Band gaps of crystals that contain aluminium

For 12 crystals that contain aluminium, the band gaps were calculated with HSEsol in VASP and collected in the table below. All crystal structures came from an earlier relaxation with PBEsol. Mean atomic masses were taken from the formulas, not from the calculations.

\begin{tabular}{lrr}
\hline
crystal & band gap (eV) & mean atomic mass (u) \\
\hline
AlBO3 (R-3c) & 7.78 & 17.2 \\
Sc2AlB3N6 (P31m) & 3.55 & 19.4 \\
AlN (NiAs type) & 6.19 & 20.5 \\
ScAl3O6 (P-3m1) & 5.96 & 22.2 \\
ScAl2GaO6 (Pm) & 5.14 & 26.5 \\
AlInO3 (P6\_3/mmc) & 3.92 & 38.0 \\
Al6InAs2P5 (Imm2) & 1.82 & 41.5 \\
ScAlIn2N4 (Pm) & 2.02 & 44.7 \\
Al4Sb3As (P-43m) & 1.45 & 68.5 \\
AlSb (NiAs type) & 0.00 & 74.4 \\
Al2BiAs (R3m) & 0.26 & 84.5 \\
AlGa3Sb4 (P-43m) & 1.10 & 90.4 \\
\hline
\end{tabular}

A larger band gap tended to go with a lower mean atomic mass in this table. Not every pair followed it. ScAl3O6 had a larger band gap than Sc2AlB3N6 (5.96 eV against 3.55 eV), but a mean atomic mass of 22.2 u, which was higher than the 19.4 u of Sc2AlB3N6. Of all entries, AlBO3 had the largest band gap, at 7.78 eV, and AlSb the smallest, at 0.00 eV. Of the crystals in the table, 4 contain oxygen. Their mean band gap was 5.70 eV, against 2.05 eV for the others. Calculations of this kind do not show whether a crystal can be made, and some of the crystals here exist only on paper.